Crystals that contain cobalt: calculated net spin moment per atom and Fermi velocity

The table lists the net spin moment per atom and Fermi velocity of 10 crystals that contain cobalt, calculated with PBEsol in SIESTA 5.4.2. The mean atomic mass column is derived from the formula, not from the calculations.

| crystal | structure | mean atomic mass (u) | net moment per atom (μB) | mean Fermi velocity (×10⁵ m/s) |
|---|---|---|---|---|
| MnAl2Co | P4/mmm | 42 | 0.4 | 3.000 |
| AlCoCu2 | R-3m | 53 | 0.4 | 3.555 |
| CoNi3 | I4/mmm | 59 | 0.9 | 2.603 |
| FeCo2Ge | Heusler | 62 | 1.4 | 2.608 |
| Co3Pd | Fm-3m | 71 | 1.4 | 2.710 |
| Co3Pd | P-6m2 | 71 | 1.3 | 2.990 |
| TiCo2Sn | Heusler | 71 | 0.5 | 2.720 |
| NbCo | WC type | 76 | 0.3 | 3.188 |
| Fe2CoPt | P-6m2 | 91 | 1.8 | 2.443 |
| FeCoPt | Imm2 | 103 | 1.6 | 2.760 |

The net spin moment per atom is largest for Fe2CoPt, at 1.8 μB, and smallest for NbCo, at 0.3 μB. There is a broad tendency for the Fermi velocity to fall as the net spin moment per atom rises, with some exceptions. The tendency does not hold for FeCoPt and CoNi3. Although FeCoPt has a larger net spin moment per atom (1.6 μB, against 0.9 μB for CoNi3), its Fermi velocity of 2.760 ×10⁵ m/s is higher than the 2.603 ×10⁵ m/s of CoNi3. Another exception is Co3Pd (P-6m2), whose net spin moment per atom of 1.3 μB is larger than the 0.5 μB of TiCo2Sn, while its Fermi velocity of 2.990 ×10⁵ m/s is nonetheless higher than that of TiCo2Sn, which is 2.720 ×10⁵ m/s. Crystals that contain iron, of which there are 3, have a mean net spin moment per atom of 1.6 μB. The rest average 0.7 μB.